**Electron affinity, band gap and ionisation energy for a set of films that contain aluminium**

The electron affinity, band gap and ionisation energy in this table were calculated for 12 films that contain aluminium with WC. The calculations were run in GPAW 26.7.0. All structures used here had first been relaxed with r2SCAN.

```
crystal          crystal structure    film  electron affinity (eV)  band gap (eV)  ionisation energy (eV)
Al2SiGeO7(010)                  Cm  11.8 Å                    4.08          2.982                   7.064
GaAlN2(100)                 Pca2_1  13.6 Å                    3.45          2.247                   5.699
Al3AsPN(11-20)                P3m1   3.7 Å                    3.88          1.682                   5.559
AlInAsP(100)                Pmn2_1   6.1 Å                    4.72          0.709                   5.433
Al3InN4(010)                    Cm   8.0 Å                    3.84          1.577                   5.413
AlBN2(11-20)                  P3m1  10.0 Å                    2.34          2.753                   5.091
InAlSb2(11-20)                P3m1   8.9 Å                    3.90          1.040                   4.944
AlGaSbAs(11-20)                R3m   8.3 Å                    4.09          0.847                   4.939
Al4InSb4P(100)                 I-4  14.4 Å                    4.29          0.517                   4.810
Al2InSb3(100)                I-4m2  11.1 Å                    4.20          0.533                   4.730
Li5AlO4(010)                  Pmmn   6.4 Å                    1.55          3.176                   4.726
Al4CO4(110)                 Cmc2_1   9.6 Å                    3.96          0.206                   4.163
```

The band gap and the electron affinity tend to move in opposite directions: a larger band gap usually comes with a smaller electron affinity. For Al2SiGeO7(010) (band gap 2.982 eV, electron affinity 4.08 eV) and Al3InN4(010) (band gap 1.577 eV, electron affinity 3.84 eV), the tendency fails: the larger band gap belongs to Al2SiGeO7(010), yet its electron affinity is larger. A further case of this kind is AlInAsP(100) compared with Al4CO4(110). Although AlInAsP(100) has the larger band gap of the two, at 0.709 eV against 0.206 eV, its electron affinity is larger, at 4.72 eV against 3.96 eV. Among the 4 crystals that contain antimony, the band gap averages 0.734 eV, while the others average 1.917 eV. Li5AlO4(010) shows the largest band gap in the table (3.176 eV), while the smallest belongs to Al4CO4(110) (0.206 eV).